Table of transverse speed of sound, lattice parameter a, elastic constant C11 and elastic constant C44 for crystals with the Heusler structure

Here you find 9 crystals with the Heusler structure with their transverse speed of sound, lattice parameter a, elastic constant C11 and elastic constant C44, each calculated with LDA in GPAW.

```
crystal  transverse speed of sound (km/s)  a (Å)  C11 (GPa)  C44 (GPa)
MnCrAl2                              3.83   5.85     220.20      126.9
Al2NiCu                              3.38   5.75     207.37      122.2
TiAlCu2                              3.21   5.90     202.18      113.8
TiAlNi2                              3.33   5.77     251.71      108.4
ScAlCu2                              3.12   6.06     177.77       78.6
HfAlCu2                              2.42   6.08     208.14       78.5
HfAlNi2                              2.22   5.96     253.28       50.6
NaLi2As                              3.17   6.29      69.83       36.4
Ti2MnCr                              2.45   5.87     299.88       25.9
```

As the elastic constant C44 rises, the transverse speed of sound tends to rise too. HfAlCu2 and NaLi2As go against the tendency. The elastic constant C44 of HfAlCu2 is higher (78.5 GPa, compared with 36.4 GPa), and still its transverse speed of sound is lower: 2.42 km/s compared with 3.17 km/s. The transverse speed of sound is highest for MnCrAl2, at 3.83 km/s, and lowest for HfAlNi2, at 2.22 km/s. The elastic constant C44 is 78.6 GPa for ScAlCu2 and 78.5 GPa for HfAlCu2, almost equal. The transverse speed of sound, however, is 3.12 km/s for ScAlCu2 and 2.42 km/s for HfAlCu2.